## Crystals of space group C2/m: minimum optical phonon frequency and maximum zone-centre phonon frequency without LO shift

We report the minimum optical phonon frequency and maximum zone-centre phonon frequency without LO shift of 12 crystals of space group C2/m, calculated at the PET-OMat-S+D3(BJ) level with UPET. Mean atomic masses follow directly from the chemical formulae and were not computed.

| crystal | min. optical phonon at Γ (cm⁻¹) | mean atomic mass (u) | max. phonon at Γ, no LO shift (cm⁻¹) |
|---|---|---|---|
| GaCuI4 | 34.1 | 106.81 | 179.5 |
| As2Te2Se | 39.5 | 96.80 | 208.2 |
| Sb2TeSeS | 43.0 | 96.43 | 214.8 |
| GaIn2Se3 | 32.5 | 89.38 | 242.2 |
| InSbS | 44.9 | 89.55 | 268.7 |
| CuAsCl4 | -107.8 | 46.71 | 276.6 |
| InS | 44.7 | 73.44 | 286.8 |
| HfSeS | 55.4 | 96.51 | 309.8 |
| HfSn2S6 | 44.0 | 67.59 | 331.5 |
| MgZnCl4 | 55.0 | 38.58 | 355.6 |
| K2MgFeF6 | 97.8 | 27.23 | 453.5 |
| ZrSnN2Cl2 | 52.3 | 51.47 | 662.5 |

Minimum optical phonon frequencies range from -107.8 cm⁻¹ for CuAsCl4 to 97.8 cm⁻¹ for K2MgFeF6. Where the maximum zone-centre phonon frequency without LO shift is higher, the minimum optical phonon frequency is usually higher too. This does not hold for CuAsCl4 and As2Te2Se: CuAsCl4 has the higher maximum zone-centre phonon frequency without LO shift (276.6 cm⁻¹ against 208.2 cm⁻¹), but its minimum optical phonon frequency is lower (-107.8 cm⁻¹ against 39.5 cm⁻¹). An additional deviation involves HfSn2S6 and InSbS. Despite a higher maximum zone-centre phonon frequency without LO shift of 331.5 cm⁻¹ against 268.7 cm⁻¹ for InSbS, HfSn2S6 has a minimum optical phonon frequency of 44.0 cm⁻¹, which is lower than the value of 44.9 cm⁻¹ for InSbS. Crystals that contain chlorine (3 in total) have a mean minimum optical phonon frequency of -0.2 cm⁻¹, against 48.4 cm⁻¹ for the others.

Imaginary phonon frequencies appear in the table with a negative sign, and they mark the structure as not stable in this form. Whether each of these crystals can be synthesised is not settled by such calculations. Some of them exist only on paper.